### The outward shift of the neighbours, defect formation energy and maximum shift of a host atom of tantalum vacancies

The table lists 9 tantalum vacancies with their outward shift of the neighbours, defect formation energy and maximum shift of a host atom. All values were calculated with SevenNet-0 in SevenNet 0.13.0.

\begin{tabular}{lrrrrr}
\hline
crystal & crystal structure & defect & mean outward shift of neighbours (Å) & defect formation energy (eV) & max. shift of a host atom (Å) \\
\hline
TaMo & Cmmm & Ta vacancy, cell of 31 atoms & -0.10 & 2.5 & 0.165 \\
Ta2O5 & Cmmm & Ta vacancy, cell of 27 atoms & -0.12 & 2.9 & 1.204 \\
ScZrTaO6 & P4\_2nm & Ta vacancy, cell of 35 atoms & 0.29 & 17.6 & 0.819 \\
Ta2VC3 & I4/mmm & Ta vacancy, cell of 29 atoms & 0.04 & 3.6 & 0.122 \\
Ta2AsP & Imm2 & Ta vacancy (next to 4 As and 2 P), cell of 35 atoms & -0.06 & 1.3 & 0.082 \\
TaV4Mo & F-43m & Ta vacancy, cell of 23 atoms & -0.05 & 4.2 & 0.080 \\
TaSbO5 & C2/m & Ta vacancy, cell of 27 atoms & 0.10 & 16.4 & 0.503 \\
Ta3Nb & Fm-3m & Ta vacancy (next to 8 Ta), cell of 31 atoms & -0.09 & 2.6 & 0.089 \\
TaNbC2 & R-3m & Ta vacancy, cell of 27 atoms & 0.06 & 3.5 & 0.066 \\
\hline
\end{tabular}

The Ta vacancy in ScZrTaO6 has the highest defect formation energy in the table, 17.6 eV. The Ta vacancy in Ta2AsP has the lowest, 1.3 eV. Crystals with a higher defect formation energy mostly have a larger outward shift of the neighbours as well.

The Ta vacancy in Ta2O5 and the Ta vacancy in Ta2AsP break the tendency. With 2.9 eV, the Ta vacancy in Ta2O5 has a higher defect formation energy than the Ta vacancy in Ta2AsP, which has 1.3 eV. Yet the outward shift of the neighbours of the Ta vacancy in Ta2O5, −0.12 Å, is smaller than that of the Ta vacancy in Ta2AsP, −0.06 Å. The Ta vacancy in TaV4Mo and the Ta vacancy in TaNbC2 also break the trend. The Ta vacancy in TaV4Mo has the higher defect formation energy (4.2 eV against 3.5 eV), but its outward shift of the neighbours is smaller (−0.05 Å against 0.06 Å). The 3 crystals that contain oxygen have a mean defect formation energy of 12.3 eV. The others have a mean of 3.0 eV. Each defect is neutral. Its energy is given for atoms exchanged with the pure elements.